# Calculated net spin moment per atom and density of states near the Fermi level of films that contain cobalt

Calculations with r2SCAN in VASP 6.6.1 give the net spin moment per atom and density of states near the Fermi level of the 17 films that contain cobalt listed here. Before these calculations, the structures were relaxed with a different method, PBEsol.

```
crystal        crystal structure                    film  net moment per atom (μB)  DOS within 0.2 eV of the Fermi level (states/eV per atom)
Al3Co(11-20)                R-3m                   8.4 Å                     0.290                                                      0.425
TaCo3(0001)                 R-3m                  16.4 Å                     0.520                                                      0.548
MnCo(110)              CsCl type                   9.9 Å                     2.249                                                      0.874
Co3Ru(0001)             P6_3/mmc                   4.0 Å                     1.692                                                      0.932
CoNi4(001)                  C2/m                  10.5 Å                     0.951                                                      1.212
CoCu5(001)                  P2/m                   6.2 Å                     0.309                                                      0.490
AlCo(10-10)                 R-3m                   5.4 Å                     0.610                                                      0.389
AlFe3Co2(110)             P4/mmm                   7.9 Å                     1.946                                                      0.651
Ti2Co(101)                I4/mmm                  11.3 Å                     0.220                                                      0.715
Co2Ru(100)                     –  9 Å, Co at the surface                     1.327                                                      1.168
CoNiRu(010)                 Pmm2                   5.3 Å                     1.158                                                      1.374
CoRuSiGe(100)               P2_1                   9.2 Å                     0.097                                                      0.481
CoCu2(311)              fluorite                   8.2 Å                     0.640                                                      0.537
MnGaCo2(110)             Heusler                   8.0 Å                     1.359                                                      0.748
CoRh(001)                   P2/m                  18.9 Å                     1.390                                                      1.033
CoSbS(100)                Pmn2_1                   5.4 Å                     0.211                                                      0.361
CoPdGe(100)               P4/nmm                   5.4 Å                     0.492                                                      0.617
```

The net spin moment per atom generally follows the density of states near the Fermi level. A higher density of states near the Fermi level usually comes with a larger net spin moment per atom, though not in every case. One counterexample is CoNi4(001), whose density of states near the Fermi level of 1.212 states/eV per atom is higher than that of AlFe3Co2(110) (0.651 states/eV per atom), although its net spin moment per atom, 0.951 μB, is smaller than the 1.946 μB of AlFe3Co2(110). The net spin moment per atom ranges from 0.097 μB for CoRuSiGe(100) to 2.249 μB for MnCo(110).